For 13 films that contain tungsten, the work function and surface energy were calculated at the LDA level using the unnamed code. The results are collected in the following table.

```
crystal        crystal structure    film  work function (eV)  surface energy (J/m²)
WN(10-10)               wurtzite   5.0 Å                5.22                    1.6
WMoN2(11-20)                P3m1   8.7 Å                4.48                    1.7
Ti5WC6(100)                 C2/m   6.4 Å                4.34                    2.1
WSiGe(010)                  Cmmm  11.9 Å                4.59                    2.2
WMoSi4(100)                 Cmmm   6.7 Å                4.50                    2.6
HfWN2(11-20)               P-6m2   5.8 Å                4.33                    2.9
TiW(100)                    Cmmm   7.8 Å                4.03                    3.0
WB(110)                 I4_1/amd   5.5 Å                5.05                    3.1
WMo2(10-10)            CdI2 type  15.3 Å                4.38                    3.5
TiWC2(11-20)                R-3m   9.1 Å                4.53                    3.5
NbWCN(010)                    Cm   5.8 Å                4.51                    3.7
TaW(100)                    Cmmm   6.4 Å                4.31                    4.1
WMo2C3(11-20)              P-6m2   8.6 Å                4.71                    4.1
```

Compare WMoSi4(100) and NbWCN(010). Their work functions are close (4.50 eV and 4.51 eV), while their surface energies are not (2.6 J/m² and 3.7 J/m²). No clear trend connects the work function with the surface energy for these crystals.